### Results of a calculation of density and volume per atom for elemental crystals

The following table gives calculated values of density and volume per atom for 7 elemental crystals. The calculations were carried out in VASP at the LDA level.

```
crystal,density (g/cm³),volume per atom (Å³)
Ca (P6_3/mmc),1.74,38.23
As (fcc),6.84,18.20
As (P6_3/mmc),6.84,18.18
Pb (fcc),11.81,29.12
Pd (P6/mmm),12.20,14.48
Ru (P6/mmm),12.49,13.44
Au (Cmcm),19.61,16.68
```

On the whole, the density is lower where the volume per atom is larger, even if not every pair of crystals follows this pattern. An exception to the trend appears when Pb is compared with As (P6_3/mmc). The volume per atom of Pb, 29.12 Å³, is larger than that of As (P6_3/mmc), 18.18 Å³, and still its density is higher, 11.81 g/cm³ against 6.84 g/cm³. The higher density of Pb compared with As (P6_3/mmc) comes despite its larger volume per atom. It follows from the mean atomic mass, which is 207.2 u for Pb and only 74.9 u for As (P6_3/mmc), and since density is mass over volume per atom, this is the whole explanation. Within the table, Ca has the largest volume per atom, at 38.23 Å³, while Ru has the smallest, at 13.44 Å³.